Calculated density of states near the Fermi level and net spin moment per atom for crystals of space group Cmmm

We run r2SCAN+rVV10 calculations in VASP on 9 crystals of space group Cmmm and collect their density of states near the Fermi level and net spin moment per atom in the table below. We don't relax the structures in these runs. That step uses PBE, a different method, and happens first. One column is not a calculated result: the mean atomic mass, which we read off the formula.

| crystal | DOS within 0.2 eV of the Fermi level (states/eV per atom) | net moment per atom (μB) | mean atomic mass (u) |
|---|---|---|---|
| NbRuO4 | 0.38 | 0.208 | 43.0 |
| TaVSe4 | 0.52 | 0.305 | 91.3 |
| Fe3Co2Ni | 0.78 | 2.225 | 57.3 |
| CoNiF4 | 0.84 | 0.833 | 32.3 |
| PtMoSe4 | 0.57 | 0.174 | 101.2 |
| NbVO4 | 0.40 | 0.331 | 34.6 |
| CoNi2Cu | 0.82 | 0.773 | 60.0 |
| VMoSe4 | 0.70 | 0.282 | 77.1 |
| FeCo | 0.72 | 2.296 | 57.4 |

Of all these crystals, NbRuO4 shows the lowest density of states near the Fermi level at 0.38 states/eV per atom, while CoNiF4 reaches 0.84 states/eV per atom, the highest density of states near the Fermi level here. If we compare any two crystals, the one with the higher density of states near the Fermi level most often has the larger net spin moment per atom as well. One exception shows up with CoNiF4 and FeCo: CoNiF4 has the higher density of states near the Fermi level (0.84 states/eV per atom against 0.72 states/eV per atom), and still its net spin moment per atom is smaller, 0.833 μB against 2.296 μB. Among these crystals, 4 contain cobalt. Their density of states near the Fermi level averages 0.79 states/eV per atom, compared with 0.51 states/eV per atom for the others.